**Data brief: band gap, ionisation energy and electron affinity of films that contain sulfur**

This brief covers 7 films that contain sulfur. Their band gap, ionisation energy and electron affinity were calculated with optB88-vdW, run in CP2K 2026.2. Structures come from an earlier relaxation with r2SCAN.

```
crystal	crystal structure	film	band gap (eV)	ionisation energy (eV)	electron affinity (eV)
KHgS(001)	C2/m	21.3 Å	1.031	3.323	2.292
Ba2S3(110)	I4_1md	6.2 Å	1.565	4.089	2.524
ZrS2(100)	Pca2_1	9.6 Å	1.228	4.588	3.361
Pb2TeS(11-20)	R-3m	4.4 Å	1.473	4.838	3.365
Zn3SeS2(010)	Imm2	5.8 Å	2.022	5.897	3.875
ZnHgSeS(11-20)	P3m1	6.1 Å	1.603	6.070	4.466
HfSnS4(110)	Imma	7.7 Å	0.888	6.385	5.497
```

No clear link between the ionisation energy and the band gap appears in these data. Of all the entries, Zn3SeS2(010) has the largest band gap, at 2.022 eV. The smallest band gap, 0.888 eV, is found for HfSnS4(110).